In this section we compare 8 crystals of two elements. With B3LYP in PySCF 2.15.1, we calculate their minimum direct gaps, which the table lists. The crystal structures come from an earlier relaxation with r2SCAN+D3(BJ). The formula of each crystal fixes its mean atomic mass, so this column is not a result of the calculations.

| crystal | structure | mean atomic mass (u) | minimum direct gap (eV) |
|---|---|---|---|
| Sb2Te3 | R-3m | 125.26 | 0.74 |
| Bi2Te3 | R-3m | 160.15 | 1.24 |
| HfS2 | P2_1/m | 80.87 | 2.85 |
| HCl | Cmc2_1 | 18.23 | 9.83 |
| ZrSe2 | CdI2 type | 83.06 | 2.15 |
| ZrSe2 | P4_2/nmc | 83.06 | 1.64 |
| HfS2 | CdI2 type | 80.87 | 3.24 |
| HgS | P3_221 | 116.33 | 2.72 |

As a rule, the table shows a lower mean atomic mass for crystals whose minimum direct gap is larger. Compared with ZrSe2 (P4_2/nmc), HgS goes against the trend. It has a larger minimum direct gap, 2.72 eV instead of 1.64 eV, and still its mean atomic mass of 116.33 u is higher than the 83.06 u of ZrSe2 (P4_2/nmc).